Crystals of four elements: elastic constant C33, elastic constant C11 and shear modulus

This table holds elastic constant C33, elastic constant C11 and shear modulus for 16 crystals of four elements, all calculated in VASP at the LDA level.

```
crystal             C33 (GPa)  C11 (GPa)  shear modulus (GPa)
CrWMo2N4 (P-3m1)          850      688.3                241.5
K2TaNbO6 (P4/mmm)         471      471.5                129.4
YSc2GaN4 (P4/mmm)         404      372.7                134.7
Ba2TiRuO6 (P4/mmm)        376      348.0                117.9
MgZn2CdO4 (P4/mmm)        267      290.3                 71.8
ZrGe2SnO6 (P4/mmm)        344      281.5                 75.0
BaScO2F (P4/mmm)          279      281.4                 84.0
K2TaNbS6 (P4/mmm)         192      192.2                 44.3
AlCuSeS (R3m)             126      145.4                 31.1
Cd2Sn2Se3S (R3m)           91      109.0                 27.1
BeCdSeS (P3m1)            166      100.2                 28.7
CdPbTeSe (R3m)             82       91.1                 23.5
MgCdSeS (R3m)              91       88.6                 17.1
YInAg2Se4 (I-4)            73       61.9                  7.2
Cs4WTeO6 (P3)              37       43.3                  5.5
CsKHI (P4mm)               22       19.7                  3.2
```

In most pairs of crystals, the one with the higher shear modulus also has the higher elastic constant C33. YSc2GaN4 and K2TaNbO6 break the pattern. Shear modulus: 134.7 GPa for YSc2GaN4, 129.4 GPa for K2TaNbO6. Elastic constant C33: 404 GPa for YSc2GaN4, 471 GPa for K2TaNbO6, so the elastic constant C33 of YSc2GaN4 is lower. For the 6 crystals that contain selenium, the mean shear modulus comes to 22.4 GPa. The other crystals give 90.7 GPa. The highest shear modulus in the table belongs to CrWMo2N4 (241.5 GPa), the lowest to CsKHI (3.2 GPa). These calculations do not show whether every one of these crystals can be made. Some exist only on paper.